Calculated values of maximum gap near the Fermi level and substitution energy across point defects in crystals that contain sodium

For 12 point defects in crystals that contain sodium, we report the maximum gap near the Fermi level and substitution energy as obtained from calculations with r2SCAN, run in GPAW 26.7.0.

```
crystal      crystal structure                      defect  max. gap near the Fermi level (eV)  substitution energy (eV)
Na2Zn2O3              P4_32_12   N-doped, cell of 28 atoms                               1.167                     4.553
KNaSe             half-Heusler  Sb-doped, cell of 24 atoms                               1.414                     3.193
Na3BiO4                   P2/c  Hg-doped, cell of 32 atoms                               0.723                     3.043
NaYS2                     R-3m  Cd-doped, cell of 28 atoms                               2.639                     2.939
Na3P                  P6_3/mmc  Si-doped, cell of 24 atoms                               0.477                     2.627
NaAlI4                    Pnma  Mg-doped, cell of 24 atoms                               2.409                     2.458
K4Na4AsPCl2                 Pm  Te-doped, cell of 24 atoms                               0.705                     0.920
Na6BrClO2                Fm-3m   I-doped, cell of 40 atoms                               2.693                     0.650
NaAlTeS                   Pmm2  As-doped, cell of 32 atoms                               0.300                     0.564
NaCl                 rock salt  Br-doped, cell of 32 atoms                               5.865                     0.436
Na5BrCl4                  R-3m   K-doped, cell of 30 atoms                               5.010                    -0.077
NaNbS2                P6_3/mmc  Li-doped, cell of 32 atoms                               0.803                    -0.088
```

The maximum gap near the Fermi level ranges from 0.300 eV for As-doped NaAlTeS up to 5.865 eV for Br-doped NaCl. The substitution energies do not follow the maximum gaps near the Fermi level in any clear way across this set. Taken together, the 4 crystals in the table that contain chlorine reach a mean maximum gap near the Fermi level of 3.568 eV, while the others average 1.242 eV. Defect energies in this data set are for neutral defects, with atoms exchanged with the pure elements.